Calculated here with WC in ABINIT 10.8.3: density of states near the Fermi level and Fermi velocity of 7 crystals that contain aluminium, one row per crystal. Relaxation of the structures was done separately, with PBEsol, ahead of these runs. The mean atomic mass is not a calculated result but follows directly from the formula.

| crystal | DOS within 0.2 eV of the Fermi level (states/eV per atom) | mean atomic mass (u) | mean Fermi velocity (×10⁵ m/s) |
|---|---|---|---|
| AlAg (WC type) | 0.24 | 67 | 10.0 |
| Al2Pt (antifluorite) | 0.39 | 83 | 10.0 |
| TiAl2Cu (P-6m2) | 0.45 | 41 | 4.0 |
| TiAl2Ag (P-6m2) | 0.46 | 52 | 3.9 |
| TaAlCo2 (P4/mmm) | 0.72 | 81 | 3.7 |
| NbAlCo2 (P4/mmm) | 0.74 | 59 | 3.8 |
| TiAl2Rh (P-6m2) | 0.81 | 51 | 3.3 |

There is a general tendency for a higher Fermi velocity to come with a lower density of states near the Fermi level. Not every pair follows the tendency. The Fermi velocity of NbAlCo2 is higher than that of TaAlCo2 (3.8 ×10⁵ m/s versus 3.7 ×10⁵ m/s), while its density of states near the Fermi level of 0.74 states/eV per atom is higher than the 0.72 states/eV per atom of TaAlCo2. Among the 3 crystals that contain titanium, the mean Fermi velocity comes to 3.7 ×10⁵ m/s, while the others have a mean of 6.9 ×10⁵ m/s.